### Calculated electron affinity, ionisation energy and band gap of films that contain oxygen

The table below lists the calculated electron affinity, ionisation energy and band gap of 14 films that contain oxygen. All values were obtained with optB86b-vdW in VASP 6.6.1. Structural relaxation had been done separately, with r2SCAN, prior to the calculations reported here.

```
crystal         crystal structure    film  electron affinity (eV)  ionisation energy (eV)  band gap (eV)
PbO2(110)                  rutile   7.1 Å                     7.4                     7.8           0.36
BiVO4(001)                 I4_1/a   8.7 Å                     5.4                     7.3           1.99
Ta2O5(001)                   C2/c   5.4 Å                     4.9                     7.7           2.73
Ge2N2O(110)                Cmc2_1  19.7 Å                     4.5                     6.7           2.20
TiO2(001)                    Pnma  18.0 Å                     4.2                     6.8           2.57
TaInO4(001)                  P2/c  10.3 Å                     4.1                     6.9           2.75
PbHBrO(100)                  Pnma  10.9 Å                     3.9                     6.7           2.79
Na3PN2O6(010)                Imm2  15.7 Å                     3.1                     5.5           2.36
SrWO4(001)                 I4_1/a  11.8 Å                     3.1                     7.3           4.27
Li2MgZrO4(100)              I-4m2  10.5 Å                     2.3                     5.4           3.09
PaYO4(110)               I4_1/amd   7.5 Å                     2.2                     5.1           2.90
BaO2(001)                  I4/mmm  16.9 Å                     2.2                     4.6           2.39
KClO3(010)                 P2_1/m  11.2 Å                     1.8                     6.9           5.14
CsO(010)                     Immm  12.7 Å                     1.7                     2.4           0.73
```

When the crystals are compared pairwise, the one with the larger electron affinity mostly has the higher ionisation energy too. Against this trend, Ge2N2O(110) has a larger electron affinity than SrWO4(001) (4.5 eV versus 3.1 eV), and still the ionisation energy of Ge2N2O(110) is lower: 6.7 eV against 7.3 eV.